### Maximum atomic spin moment and density of states near the Fermi level of crystals that contain titanium

The table below lists the maximum atomic spin moment and density of states near the Fermi level of 14 crystals that contain titanium, calculated with PBEsol in FLEUR MaX-R8.1.

| crystal | structure | max. spin moment of an atom (μB) | DOS within 0.2 eV of the Fermi level (states/eV per atom) |
|---|---|---|---|
| HfTiCr2N4 | P2/m | 2.1 | 0.242 |
| LaTiAl2O6 | P-3m1 | 0.9 | 0.405 |
| Ti4CrN5 | Immm | 2.0 | 0.418 |
| TiAlAg6 | Pmm2 | 0.3 | 0.489 |
| Ti2Al5Co | P4/mmm | 0.8 | 0.598 |
| Ti4Fe2CN | P-3m1 | 0.9 | 0.632 |
| Ti4FeCoIr2 | R-3m | 1.2 | 0.648 |
| Ti4Cr2CN | P-3m1 | 2.0 | 0.709 |
| TiOF | R-3m | 0.8 | 0.722 |
| TiCr4C5 | R-3m | 1.3 | 0.789 |
| ScTiCu2 | Pmm2 | 0.3 | 0.862 |
| SrEuTi2O6 | I-42m | 6.5 | 1.055 |
| TiVSi | half-Heusler | 2.0 | 1.093 |
| ScTiCu2 | P4/mmm | 0.3 | 1.107 |

The highest density of states near the Fermi level belongs to ScTiCu2 (P4/mmm), and the lowest to HfTiCr2N4. The maximum atomic spin moment does not follow the density of states near the Fermi level in any clear way here.